This table holds the maximum atomic spin moment and density of states near the Fermi level for 16 films with (111) faces. None of it is measured: the numbers were computed with r2SCAN, using the unnamed plane-wave code. We did not relax the structures again here. They come from an earlier relaxation with PBEsol.

| crystal | crystal structure | film | max. spin moment of an atom (μB) | DOS within 0.2 eV of the Fermi level (states/eV per atom) |
|---|---|---|---|---|
| Ti2Co3Rh3(111) | – | 8 Å, Rh at the surface | 1.4 | 0.78 |
| Fe2Co3Ni3(111) | – | 8 Å, Co at the surface | 3.1 | 0.66 |
| MnPt3(111) | Cu3Au type | 6.7 Å | 4.2 | 0.81 |
| CoNi6Cu(111) | – | 8 Å, Co at the surface | 2.1 | 0.92 |
| Ni6CuPt(111) | – | 8 Å, Pt at the surface | 0.8 | 0.95 |
| Ti2Co3Pt3(111) | – | 8 Å, Pt at the surface | 1.4 | 0.68 |
| Fe6NiPt(111) | – | 8 Å, Ni at the surface | 3.1 | 1.09 |
| Fe6AuPt(111) | – | 8 Å, Au at the surface | 3.1 | 1.05 |
| Ni3Cu(111) | Cu3Au type | 4.0 Å | 0.8 | 0.86 |
| MnBe3(111) | Cu3Au type | 11.2 Å | 2.1 | 0.38 |
| Fe2Ni3Pt3(111) | – | 8 Å, Pt at the surface | 3.2 | 0.55 |
| CuRu3(111) | Cu3Au type | 4.3 Å | 0.5 | 0.81 |
| FeNi3(111) | Cu3Au type | 8.1 Å | 3.2 | 0.54 |
| Rb2OsBr6(111) | Fm-3m | 6.0 Å | 1.3 | 0.49 |
| Ni6CuAg(111) | – | 8 Å, Ag at the surface | 0.7 | 1.00 |
| Fe3Pt(111) | Cu3Au type | 10.6 Å | 3.1 | 1.00 |

We see no clear connection between the maximum atomic spin moment and the density of states near the Fermi level in these crystals.